Table of volume per atom, density of states near the Fermi level and Fermi velocity for crystals that contain germanium

For 16 crystals that contain germanium the volume per atom, density of states near the Fermi level and Fermi velocity were computed with MS2, using VASP 6.6.1, and the results are listed below.

| crystal | volume per atom (Å³) | DOS within 0.2 eV of the Fermi level (states/eV per atom) | mean Fermi velocity (×10⁵ m/s) |
|---|---|---|---|
| Hg2Ge (antifluorite) | 23.511 | 0.4 | 9.8 |
| Ni2RuGe (Heusler) | 11.957 | 0.9 | 2.2 |
| CoNiSiGe (P4mm) | 11.582 | 0.3 | 5.2 |
| NbGe2 (I4/mmm) | 15.854 | 0.3 | 7.1 |
| Ni2SiGe (Pmm2) | 12.008 | 0.3 | 6.1 |
| CoSiGe (half-Heusler) | 13.389 | 0.4 | 7.0 |
| MoGe2 (I4/mmm) | 14.790 | 0.2 | 4.0 |
| CoRuSiGe (P4mm) | 12.211 | 0.2 | 6.2 |
| GeSn2 (fluorite) | 26.684 | 0.4 | 10.1 |
| SiGe (NiAs type) | 17.592 | 0.4 | 11.1 |
| Pd2SiGe (P4mm) | 14.651 | 0.2 | 7.6 |
| WGe2 (I4/mmm) | 14.848 | 0.3 | 4.6 |
| Pt2SiGe (P4mm) | 14.946 | 0.2 | 8.0 |
| TaGe (rock salt) | 17.424 | 0.6 | 6.1 |
| TiNbGeC (R3m) | 13.829 | 0.6 | 4.4 |
| GePb (zinc blende) | 31.633 | 0.2 | 8.2 |

The volume per atom is largest for GePb, with 31.633 Å³, and smallest for CoNiSiGe, with 11.582 Å³. The Fermi velocity and the volume per atom broadly move together here. A higher Fermi velocity usually means a larger volume per atom, though not in every case. An example that does not fit is Ni2SiGe against MoGe2: 6.1 ×10⁵ m/s against 4.0 ×10⁵ m/s in Fermi velocity, but 12.008 Å³ against 14.790 Å³ in volume per atom, so the volume per atom of Ni2SiGe is smaller. Averaged over the 3 entries that contain nickel, the volume per atom is 11.849 Å³, compared with 17.797 Å³ for the remaining ones.